## Calculated lattice parameter a and density of crystals with the zinc-blende structure

The table below lists the calculated lattice parameter a and density of 9 crystals with the zinc-blende structure, obtained with RPBE+D4 in GPAW. Only the mean atomic mass was obtained without calculation, simply from the formula.

| crystal | a (Å) | density (g/cm³) | mean atomic mass (u) |
|---|---|---|---|
| CdTe | 6.50 | 5.8 | 120.0 |
| MgTe | 6.41 | 3.8 | 76.0 |
| HgSe | 6.19 | 7.8 | 139.8 |
| InAs | 6.09 | 5.6 | 94.9 |
| CuI | 5.98 | 5.9 | 95.2 |
| GaF | 5.61 | 3.3 | 44.4 |
| MnS | 4.91 | 4.9 | 43.5 |
| BAs | 4.73 | 5.4 | 42.9 |
| BN | 3.59 | 3.6 | 12.4 |

Next, set lattice parameter a against mean atomic mass. On the whole, the crystals with a larger lattice parameter a are those with a higher mean atomic mass. MgTe runs against this trend. Its lattice parameter a is larger than that of CuI (6.41 Å against 5.98 Å), yet its mean atomic mass is lower (76.0 u against 95.2 u). Of all entries, CdTe shows the largest lattice parameter a (6.50 Å), while BN shows the smallest (3.59 Å).